Table of band gap, density and volume per atom for crystals that contain lead

In this exercise we look at 8 crystals that contain lead. Their band gap, density and volume per atom were calculated with LAK, using VASP, and are listed in the table.

| crystal | structure | band gap (eV) | density (g/cm³) | volume per atom (Å³) |
|---|---|---|---|---|
| SnPbSbP | R3m | 0.00 | 5.586 | 35.572 |
| PbF2 | fluorite | 5.02 | 7.640 | 17.765 |
| BaSn2PbO6 | Fm-3m | 1.97 | 7.975 | 14.116 |
| TiSnPb2O6 | P4/mmm | 2.37 | 8.543 | 13.159 |
| PbSe | rock salt | 1.16 | 7.575 | 31.366 |
| Mg4SiPb | P4/mmm | 0.00 | 3.807 | 24.174 |
| Mg2Pb | antifluorite | 0.00 | 5.023 | 28.188 |
| SrSn2PbO6 | P4/mmm | 2.46 | 7.566 | 13.787 |

On the whole, the band gap is smaller where the volume per atom is larger. The tendency does not hold for PbF2 and TiSnPb2O6: PbF2 has the larger volume per atom, 17.765 Å³ against 13.159 Å³, but a larger band gap, 5.02 eV against 2.37 eV. Splitting the table, the 3 crystals that contain oxygen give a mean volume per atom of 13.687 Å³ and the remaining ones 27.413 Å³.